### Band gaps of crystals with the rock-salt structure that contain bromine: calculated values

I ran PBEsol calculations in FLEUR MaX-R8.1 for 6 crystals with the rock-salt structure that contain bromine, and the table gives their band gaps. For the structures, I used the result of a relaxation with PBE done before these runs. Unlike the other columns, the mean atomic mass follows from the formula alone and needs no calculation.

| crystal | band gap (eV) | mean atomic mass (u) |
|---|---|---|
| LiBr | 4.74 | 43.4 |
| KBr | 4.17 | 59.5 |
| RbBr | 4.06 | 82.7 |
| NaBr | 3.94 | 51.4 |
| TlBr | 2.16 | 142.1 |
| AgBr | 0.52 | 93.9 |

Crystals with a higher mean atomic mass mostly have a smaller band gap. The tendency does not hold for KBr and NaBr. With 59.5 u against 51.4 u, KBr has the higher mean atomic mass, but its band gap, 4.17 eV, is larger than that of NaBr, 3.94 eV. Along LiBr 4.74 eV, NaBr 3.94 eV, KBr 4.17 eV, RbBr 4.06 eV, where one element moves down its group, the band gap follows no steady trend.